Density and volume per atom for a set of crystals of two elements

For 11 crystals of two elements, the density and volume per atom were calculated with revPBE. The calculations were run in VASP 6.6.1, and the results are collected in the table below.

| crystal | structure | density (g/cm³) | volume per atom (Å³) |
|---|---|---|---|
| Rb3Ba | I4/mmm | 1.81 | 90.3 |
| CsMg3 | Pmm2 | 2.15 | 39.8 |
| AlAs | zinc blende | 3.54 | 23.9 |
| BaTe | rock salt | 4.79 | 46.0 |
| InP | rock salt | 5.60 | 21.6 |
| YSb | rock salt | 5.74 | 30.5 |
| Ag2O | Pn-3m | 6.66 | 19.2 |
| MnSb | NiAs type | 6.98 | 21.0 |
| GdIn3 | Cu3Au type | 7.94 | 26.2 |
| Pd3B | Cu3Au type | 10.07 | 13.6 |
| HfO2 | P4_2/nmc | 10.18 | 11.4 |

The density ranges from 1.81 g/cm³ for Rb3Ba to 10.18 g/cm³ for HfO2. A larger volume per atom usually goes together with a lower density in this table.

The tendency does not hold for YSb and AlAs: YSb has the larger volume per atom, 30.5 Å³ against 23.9 Å³, but a higher density, 5.74 g/cm³ against 3.54 g/cm³. YSb has the larger volume per atom and yet the higher density. This follows from the mean atomic mass, which is 105 u for YSb against 51 u for AlAs. Density equals mean atomic mass divided by volume per atom. The heavier atoms of YSb more than make up for the extra volume.